Table of effective hole mass, formation energy and minimum direct gap: crystals of space group I4/mmm

Calculated with r2SCAN in VASP 6.6.1, the effective hole mass, formation energy and minimum direct gap of 20 crystals of space group I4/mmm are listed here.

| crystal | hole mass (mₑ) | formation energy (eV/atom) | minimum direct gap (eV) |
|---|---|---|---|
| La2Ag2Si3O10 | 1.965 | −2.6316 | 1.933 |
| YSc2N3 | 0.364 | −2.0863 | 0.684 |
| Cd4CCl4 | 1.443 | −0.4836 | 1.351 |
| SrO2 | 2.428 | −2.1315 | 3.494 |
| Cs2SiCl2F4 | 2.185 | −2.8770 | 6.208 |
| Ba3Ga2O6 | 1.203 | −2.5804 | 1.926 |
| Sr2HfSe4 | 0.662 | −1.8849 | 0.905 |
| CaS2 | 0.780 | −1.4440 | 1.873 |
| MgPb2TeSe2 | 0.270 | −0.7852 | 1.390 |
| ZnIn2F4 | 1.241 | −2.0867 | 2.936 |
| Na3ScI4F2 | 1.911 | −2.1097 | 3.104 |
| SrCu2S2 | 1.514 | −1.0727 | 1.434 |
| Ca4Sb2O | 0.297 | −1.8537 | 1.540 |
| Ca2ZnAs2 | 0.375 | −1.0005 | 1.205 |
| Cd4CF4 | 1.751 | −1.3996 | 2.145 |
| NaCuO | 3.514 | −1.1330 | 1.742 |
| Ca2ZrO4 | 1.415 | −3.3675 | 3.957 |
| MgPb2Te2Se | 0.156 | −0.6781 | 1.414 |
| YSc2AlN4 | 0.389 | −1.7964 | 0.769 |
| Ba3In2O6 | 0.922 | −2.4508 | 1.929 |

NaCuO has the largest effective hole mass in the table, 3.514 mₑ. The smallest belongs to MgPb2Te2Se, with 0.156 mₑ. Minimum direct gap and effective hole mass tend to rise together in this table. Ca2ZrO4 and NaCuO go against this tendency. The minimum direct gap of Ca2ZrO4 is 3.957 eV and that of NaCuO is 1.742 eV, but the effective hole mass of Ca2ZrO4, 1.415 mₑ, is smaller than that of NaCuO, 3.514 mₑ. CaS2 and Cd4CCl4 are also an exception: CaS2 has the larger minimum direct gap (1.873 eV against 1.351 eV), yet its effective hole mass is smaller (0.780 mₑ against 1.443 mₑ). SrCu2S2 and MgPb2Te2Se have nearly the same minimum direct gap, 1.434 eV and 1.414 eV, but clearly different effective hole masses, 1.514 mₑ and 0.156 mₑ. Mean effective hole mass: 0.363 mₑ for the 3 crystals that contain selenium, 1.394 mₑ for the others.